**Computed volume per atom and density for crystals of three elements**

The table below lists the volume per atom and density of 17 crystals of three elements, as calculated with PBE in VASP.

```
crystal             volume per atom (Å³)  density (g/cm³)
Ba6NaSc (P-6m2)                    53.05              3.5
In4Sb3As (Amm2)                    34.78              5.4
In5B2Sb7 (R3m)                     31.20              5.5
CdPbS2 (P3m1)                      30.73              5.2
Na2SnCl6 (P4/mnc)                  29.16              2.4
Ga7Sb5As2 (R3m)                    28.23              5.2
SiGe4Sn3 (Cm)                      27.84              5.0
In2SbN (P3m1)                      24.91              6.1
GeSn3C2 (Cmc2_1)                   20.18              6.2
Ga2Ru3Sb2 (C2/m)                   19.07              8.5
V3Cu3Sn2 (P-6m2)                   15.34              7.9
ZnAl3Pt12 (P4/mmm)                 15.07             17.1
ZrCoSi2 (P4/mmm)                   14.36              6.0
AuB3O6 (C2)                        12.44              4.3
InBO3 (Pmmn)                       11.51              5.0
AlFe3B (Pm-3m)                     11.12              6.1
ScAlN2 (R-3m)                      10.00              4.1
```

The volume per atom ranged from 10.00 Å³ for ScAlN2 to 53.05 Å³ for Ba6NaSc. The values did not reveal any clear connection between the volume per atom and the density. Density follows from two quantities: the mean atomic mass and the volume per atom. Dividing the first (in u) by the second (in Å³) and multiplying by 1.6605 yielded g/cm³. The volumes obtained with PBE were likely slightly larger than measured values, which made the densities slightly too low.